The maximum gap near the Fermi level and outward shift of the neighbours in the following table are calculated values. They were obtained with PBEsol in the unnamed code for 12 point defects in crystals that contain oxygen.

| crystal | crystal structure | defect | max. gap near the Fermi level (eV) | mean outward shift of neighbours (Å) |
|---|---|---|---|---|
| Zn3TeO6 | R3 | Te vacancy, cell of 39 atoms | 1.27 | 0.23 |
| Ba4Ti2PtO10 | Cmce | Ti vacancy, cell of 33 atoms | 1.89 | 0.17 |
| Y2SiGeO7 | Cm | Si vacancy, cell of 54 atoms | 3.09 | 0.14 |
| MgNiO3 | R-3 | Mg-on-Ni antisite, cell of 40 atoms | 0.97 | 0.14 |
| ZrHfTi2O8 | C222 | Hf-on-Ti antisite, cell of 36 atoms | 2.63 | 0.09 |
| ZrTi3O8 | Pmm2 | O vacancy (site 5 of 6), cell of 47 atoms | 2.46 | 0.08 |
| LaBi2IO4 | P4/mmm | I vacancy, cell of 31 atoms | 0.98 | 0.00 |
| MgZnO2 | R-3m | Mg-on-Zn antisite, −1.5% biaxial strain in the (0001) plane, cell of 28 atoms | 2.83 | -0.02 |
| AlGaO3 | R-3 | Al-on-Ga antisite, cell of 40 atoms | 4.14 | -0.05 |
| SiGe3O8 | C2 | Si-on-Ge antisite (site 1 of 2), cell of 24 atoms | 4.01 | -0.12 |
| CaSO4 | Pmn2_1 | S vacancy, cell of 23 atoms | 3.08 | -0.29 |
| MoO3 | P2_1/c | Mo vacancy (site 1 of 2), cell of 31 atoms | 0.76 | -0.50 |

Of all crystals in the table, the Al-on-Ga antisite in AlGaO3 has the largest maximum gap near the Fermi level (4.14 eV), and the Mo vacancy in MoO3 has the smallest maximum gap near the Fermi level (0.76 eV). For these crystals, knowing the maximum gap near the Fermi level tells you little about the outward shift of the neighbours. The Si vacancy in Y2SiGeO7 (maximum gap near the Fermi level 3.09 eV, outward shift of the neighbours 0.14 Å) and the S vacancy in CaSO4 (maximum gap near the Fermi level 3.08 eV, outward shift of the neighbours -0.29 Å) show that two crystals with nearly equal maximum gap near the Fermi level can differ clearly in outward shift of the neighbours.